Calculations with PBE+rVV10L in VASP were carried out for 9 crystals that contain zirconium. The table gives the resulting minimum direct gaps. Structural relaxation was carried out separately, with PBEsol, before the present calculations. The mean atomic mass is derived from the formula alone and does not come from the calculations.

\begin{tabular}{lrrr}
\hline
crystal & structure & mean atomic mass (u) & minimum direct gap (eV) \\
\hline
Zr3HfSe8 & C2/c & 90.33 & 0.57 \\
ZrHf3O8 & P-4m2 & 62.89 & 4.37 \\
ZrHf2O6 & P-3m1 & 60.47 & 3.73 \\
ZrHfO4 & Pc & 55.62 & 4.21 \\
ZrHfO4 & Pmc2\_1 & 55.62 & 4.44 \\
Ce3ZrO8 & C2/c & 53.30 & 1.96 \\
Zr3HfO8 & C2/c & 48.35 & 4.16 \\
ZrGeO4 & I4\_1/a & 37.98 & 4.01 \\
ZrTiO4 & Pmc2\_1 & 33.85 & 3.13 \\
\hline
\end{tabular}

The table does not suggest any clear connection between the mean atomic mass and the minimum direct gap. ZrHfO4 (Pmc2_1) shows the largest minimum direct gap, 4.44 eV, whereas Zr3HfSe8 shows the smallest, 0.57 eV.